**Results for point defects in crystals that contain lithium: distance to the site's neighbours, maximum gap near the Fermi level and change in volume per atom**

Calculated values of distance to the site's neighbours, maximum gap near the Fermi level and change in volume per atom for 16 point defects in crystals that contain lithium are given below. All runs used PBEsol in VASP 6.6.1.

```
crystal      crystal structure                                                             defect  mean distance to neighbours (Å)  max. gap near the Fermi level (eV)  change in volume (%)
Li3TaO4                   C2/c                                         Se-doped, cell of 32 atoms                             2.40                                 2.6                   9.1
Li3Al2GaO6                C2/m                                         Pb-doped, cell of 36 atoms                             2.24                                 2.2                   7.2
NaLiNb2O6                   R3                                         Ba-doped, cell of 40 atoms                             2.65                                 2.5                   4.7
Li4TiO4                   Cmcm                                         Pb-doped, cell of 36 atoms                             2.06                                 2.7                   2.8
LiNbO3                     R3c                                         Au-doped, cell of 40 atoms                             2.52                                 2.3                   2.8
LiZnN             half-Heusler                                         Mg-doped, cell of 48 atoms                             2.10                                 0.5                   2.6
Li2H2SeO5                 P2_1                                                           12.5% Hg                             2.58                                 1.9                   2.3
LiInO2                I4_1/amd                                                             10% Mg                             2.10                                 1.7                   0.8
Li3NbS4                  P-43m                                         Se-doped, cell of 32 atoms                             2.57                                 2.7                   0.6
CaLiSb                  P4/nmm  Bi-doped, +1% biaxial strain in the (001) plane, cell of 24 atoms                             3.09                                 0.7                   0.5
Li4ZrTiO6                   C2                                                           8.33% Mg                             2.11                                 3.2                   0.4
CsRbLiInCl6              F-43m                                         Cd-doped, cell of 40 atoms                             2.61                                 3.1                   0.3
LiNbZnO4                P4_322                                          W-doped, cell of 28 atoms                             1.96                                 2.7                   0.1
LiAgCl2                    R3m                                                           14.3% Mg                             2.36                                 2.1                  −0.5
LiH                     I4/mmm  Mn-doped, −1% biaxial strain in the (001) plane, cell of 54 atoms                             1.72                                 1.8                  −0.6
LiBeAs                  P4/nmm                                          P-doped, cell of 24 atoms                             2.23                                 0.9                  −1.3
```

Across these crystals, the maximum gap near the Fermi level showed no clear dependence on the change in volume per atom. The mean maximum gap near the Fermi level was 2.4 eV among the 9 crystals that contain oxygen and 1.7 eV among the rest. The largest maximum gap near the Fermi level in the table was found for Li4ZrTiO6 with 8.33% Mg, at 3.2 eV. The smallest maximum gap near the Fermi level was that of Mg-doped LiZnN, at 0.5 eV.